## Mean nearest-neighbour distance and band gap of crystals that contain magnesium

The table lists mean nearest-neighbour distance and band gap for 18 crystals that contain magnesium, calculated with WC in ABINIT.

\begin{tabular}{lrr}
\hline
crystal & mean nearest-neighbour distance (Å) & band gap (eV) \\
\hline
MgAg3 (Cu3Au type) & 2.891 & 0.000 \\
MgAl (WC type) & 2.994 & 0.000 \\
MgIn (P4/mmm) & 3.154 & 0.000 \\
YMg (CsCl type) & 3.256 & 0.000 \\
MgAl (R-3m) & 2.975 & 0.000 \\
LiMgPtSn (F-43m) & 2.785 & 0.000 \\
MgBe2As2 (P-3m1) & 2.382 & 0.394 \\
MgBe2P2 (P-3m1) & 2.292 & 0.621 \\
MgAgF3 (cubic perovskite) & 2.121 & 1.896 \\
MgZn2O3 (P-3m1) & 2.117 & 1.953 \\
Ba2MgO3 (P-3m1) & 2.517 & 2.023 \\
MgS (rock salt) & 2.596 & 2.758 \\
Ca2MgO3 (P-3m1) & 2.277 & 3.972 \\
MgBe2N2 (P-3m1) & 1.852 & 4.042 \\
MgO (rock salt) & 2.110 & 4.614 \\
CsMgF3 (cubic perovskite) & 2.268 & 6.858 \\
RbMgF3 (cubic perovskite) & 2.203 & 7.109 \\
KMgF3 (cubic perovskite) & 2.165 & 7.120 \\
\hline
\end{tabular}

Of all entries, YMg has the largest mean nearest-neighbour distance, 3.256 Å, and MgBe2N2 the smallest mean nearest-neighbour distance, 1.852 Å. On the whole, band gap runs against mean nearest-neighbour distance: the larger the mean nearest-neighbour distance, the smaller the band gap, with exceptions. One exception: the mean nearest-neighbour distance of Ca2MgO3 is larger than that of MgAgF3, 2.277 Å against 2.121 Å, yet its band gap, 3.972 eV, is larger than 1.896 eV. CsMgF3 and MgZn2O3 give another counterexample. The mean nearest-neighbour distance of CsMgF3, 2.268 Å, is larger than the 2.117 Å of MgZn2O3, while the band gap of CsMgF3, 6.858 eV, is larger than the 1.953 eV of MgZn2O3.